**Volume per atom and density of crystals of space group P3m1**

We calculated the volume per atom and density of 7 crystals of space group P3m1 with PET-OMat-S, using UPET 0.3.1. The table collects the results. The column with the mean atomic mass needs no calculation. The formula fixes it.

| crystal | volume per atom (Å³) | mean atomic mass (u) | density (g/cm³) |
|---|---|---|---|
| MgCd4Hg3Se4S4 | 27.92 | 95.0 | 5.6 |
| Ge11C | 21.95 | 67.6 | 5.1 |
| Si7Ge4PbC4 | 15.89 | 46.4 | 4.8 |
| Ta3Mo3Si2C4 | 12.45 | 77.9 | 10.4 |
| TiWSiC3 | 12.26 | 49.3 | 6.7 |
| HfTaVC3 | 10.89 | 74.4 | 11.3 |
| TaMo2CN2 | 10.55 | 68.8 | 10.8 |

The density ranges from 4.8 g/cm³ for Si7Ge4PbC4 up to 11.3 g/cm³ for HfTaVC3. Crystals with a higher density mostly have a smaller volume per atom. MgCd4Hg3Se4S4 and Si7Ge4PbC4 go against this. MgCd4Hg3Se4S4 has the higher density, 5.6 g/cm³ to 4.8 g/cm³, while its volume per atom of 27.92 Å³ is larger than the 15.89 Å³ of Si7Ge4PbC4. MgCd4Hg3Se4S4 has the larger volume per atom, yet it is the denser of the two. The reason is mass: its atoms weigh 95.0 u on average, against 46.4 u for Si7Ge4PbC4. Density is mean atomic mass over volume per atom, so the heavier atoms more than make up for the extra volume. Of the crystals here, 3 contain tantalum. The density averages 10.8 g/cm³ among them and 5.5 g/cm³ among the rest.